Germanium-doped crystals: calculated change in volume per atom and distance to the site's neighbours

Here I report calculated change in volume per atom and distance to the site's neighbours for 7 germanium-doped crystals. All values come from GFN1-xTB calculations carried out in tblite.

| crystal | crystal structure | defect | change in volume (%) | mean distance to neighbours (Å) |
|---|---|---|---|---|
| GaAs | Cmc2_1 | Ge-doped, +1% biaxial strain in the (10-10) plane, cell of 32 atoms | 1.25 | 2.590 |
| BP | wurtzite | Ge-doped, cell of 36 atoms | 1.15 | 2.057 |
| Al2AsP | R3m | Ge-doped, +0.5% biaxial strain in the (0001) plane, cell of 28 atoms | 1.31 | 2.601 |
| AlP | wurtzite | Ge-doped, cell of 36 atoms | 0.75 | 2.519 |
| Al3As2P | P3m1 | Ge-doped, cell of 24 atoms | 1.39 | 2.588 |
| AlGa4As5 | Imm2 | Ge-doped, cell of 30 atoms | 1.22 | 2.577 |
| B3As2P | Imm2 | Ge-doped, cell of 30 atoms | 0.76 | 2.062 |

- A larger change in volume per atom mostly goes along with a larger distance to the site's neighbours in this set.
- An exception is found for Ge-doped BP and Ge-doped AlP: the change in volume per atom of Ge-doped BP is larger (1.15 % against 0.75 %), yet its distance to the site's neighbours is smaller (2.057 Å against 2.519 Å).
- Ge-doped Al3As2P shows the largest change in volume per atom in the table, 1.39 %, while Ge-doped AlP shows the smallest, 0.75 %.